Band gap, formation energy and volume per atom of crystals of 5 elements

Using LDA in VASP, the band gap, formation energy and volume per atom were calculated for 9 crystals of 5 elements, and the results are tabulated below. Unlike the other columns, the mean atomic mass comes from the formula alone. As a rule, LDA underestimates volumes slightly, so the densities come out slightly too high.

```
crystal         structure  band gap (eV)  mean atomic mass (u)  formation energy (eV/atom)  volume per atom (Å³)
Li6Zn2Ir6GeSn        Fmm2            0.0                 94.82                      -0.264                13.325
Li6Zn2Pd6GeSn        Fmm2            0.0                 62.64                      -0.460                13.724
AlIn4SbAsP3            Pm            0.0                 77.59                      -0.184                26.015
ZnHg3Te2SeS            Cm            0.0                129.17                      -0.239                28.104
Al3In3SbAs2P3        P31m            0.5                 65.83                      -0.266                24.448
ZrTiCd2S2O4          I4mm            0.6                 49.20                      -2.120                15.443
Ba4Sc2TaNbO12      I4/mmm            0.7                 55.25                      -3.514                13.576
Ba2Ca2HfTi3O12        P-4            2.0                 43.44                      -3.572                12.011
HfSiGeSnO8            P-1            2.3                 43.83                      -2.701                10.216
```

As a tendency, a larger band gap goes with a lower mean atomic mass. For Al3In3SbAs2P3 and Li6Zn2Pd6GeSn the order is different: Al3In3SbAs2P3 has the larger band gap (0.5 eV versus 0.0 eV), while its mean atomic mass (65.83 u) is higher than that of Li6Zn2Pd6GeSn (62.64 u). Crystals that contain oxygen (4 in the table) average 1.4 eV in band gap, and the rest 0.1 eV.